**Shear modulus, bulk modulus and mean nearest-neighbour distance for a set of crystals of two elements**

In SIESTA, we ran BLYP calculations on 7 crystals of two elements. The table holds the resulting shear modulus, bulk modulus and mean nearest-neighbour distance.

| crystal | shear modulus (GPa) | bulk modulus (GPa) | mean nearest-neighbour distance (Å) |
|---|---|---|---|
| CaF2 (fluorite) | 36.22 | 73.3 | 2.411 |
| NiSi (NiAs type) | 46.09 | 146.0 | 2.397 |
| NiSi (P2_13) | 25.01 | 150.6 | 2.425 |
| AlN (wurtzite) | 127.16 | 181.2 | 1.921 |
| AlN (NiAs type) | 152.85 | 218.1 | 2.079 |
| AlN (rock salt) | 195.76 | 223.7 | 2.062 |
| TiN (rock salt) | 172.73 | 260.9 | 2.153 |

As a tendency, a crystal with a higher shear modulus has a smaller mean nearest-neighbour distance. TiN and AlN (wurtzite) go against this tendency. The shear modulus is 172.73 GPa for TiN and 127.16 GPa for AlN (wurtzite), so it is higher for TiN, but the mean nearest-neighbour distance of TiN is larger: 2.153 Å compared with 1.921 Å. With 2.425 Å, the mean nearest-neighbour distance of NiSi (P2_13) is the largest in this table. The mean nearest-neighbour distance of AlN (wurtzite), 1.921 Å, is the smallest.